### Net spin moments per atom of crystals that contain manganese: calculated values

Below are 6 crystals that contain manganese. Their net spin moments per atom were computed at the PBEsol level with FLEUR. The calculations do not produce the mean atomic mass. That value is fixed by the composition of each crystal.

| crystal | structure | mean atomic mass (u) | net moment per atom (μB) |
|---|---|---|---|
| MnMo | P4/mmm | 75.4 | 0.00 |
| MnNi9Pt2 | P-3m1 | 81.1 | 0.77 |
| TaMnFe4 | P6_3mc | 76.5 | 1.29 |
| MnFeNi6 | P4/mmm | 57.9 | 1.21 |
| MnAg3 | P4/mmm | 94.6 | 0.00 |
| Mn2Zn2N | Cmmm | 50.9 | 0.68 |

Now we compare the net spin moment per atom with the mean atomic mass. In this table, no clear relation between them can be seen.